## Calculated volume per atom, bulk modulus and shear modulus for crystals that contain selenium

For 20 crystals that contain selenium, the volume per atom, bulk modulus and shear modulus were calculated at the PET-OMAD-S level in UPET. The results are tabulated below. Unlike the other columns, the mean atomic mass came directly from the composition.

| crystal | volume per atom (Å³) | mean atomic mass (u) | bulk modulus (GPa) | shear modulus (GPa) |
|---|---|---|---|---|
| Mg6Te3Se2S (Cm) | 28.835 | 59.9 | 40.22 | 12.6 |
| Cd3TeSeS (P3m1) | 28.867 | 96.0 | 48.98 | 14.3 |
| Mg3SeS2 (Imm2) | 23.675 | 36.0 | 52.36 | 15.4 |
| Cd4SeS3 (P-43m) | 25.545 | 78.1 | 57.86 | 15.5 |
| CsBiSe2 (R-3m) | 33.038 | 125.0 | 31.42 | 15.7 |
| K4Li4SeS3 (I4mm) | 21.690 | 29.9 | 27.99 | 17.3 |
| LuBSe3 (R-3c) | 23.721 | 84.5 | 56.83 | 21.8 |
| Sn4Pb4TeSe3S4 (I4/mmm) | 26.739 | 112.3 | 51.47 | 23.6 |
| Zn5CdTe2Se3S (Cm) | 24.549 | 80.3 | 56.49 | 23.8 |
| GeSnTeSe (R3m) | 26.312 | 99.5 | 39.81 | 24.1 |
| TeSe (C2) | 27.811 | 103.3 | 29.06 | 24.3 |
| W2MoSe9 (Cmmm) | 31.421 | 97.9 | 60.98 | 24.6 |
| GeSn4PbSe6 (C2/m) | 25.854 | 102.4 | 53.50 | 25.8 |
| Zn4TeSe2S (Amm2) | 22.920 | 72.4 | 60.40 | 26.6 |
| Na2In2SeS3 (Cm) | 21.525 | 56.3 | 46.55 | 27.7 |
| Cd8TeSe7 (C2/m) | 22.957 | 98.7 | 62.78 | 28.8 |
| Cd4TeSeS2 (Cmmm) | 22.291 | 90.0 | 67.18 | 29.6 |
| Zn5TeSeS3 (C222) | 21.430 | 63.0 | 66.65 | 29.8 |
| ZrHf3Si4Se2S2 (I4mm) | 17.014 | 80.1 | 125.28 | 79.0 |
| Sc4SeN3 (Pm-3m) | 13.367 | 37.6 | 165.14 | 117.8 |

A higher shear modulus mostly went together with a higher bulk modulus. Against the tendency, TeSe shows a higher shear modulus than Mg3SeS2 (24.3 GPa vs. 15.4 GPa), while its bulk modulus is lower (29.06 GPa vs. 52.36 GPa). Another departure from the tendency was recorded for Na2In2SeS3 against Cd4SeS3. Although Na2In2SeS3 had the higher shear modulus of the two (27.7 GPa versus 15.5 GPa), its bulk modulus was lower than that of Cd4SeS3 (46.55 GPa versus 57.86 GPa). The bulk modulus was highest for Sc4SeN3 (165.14 GPa) and lowest for K4Li4SeS3 (27.99 GPa).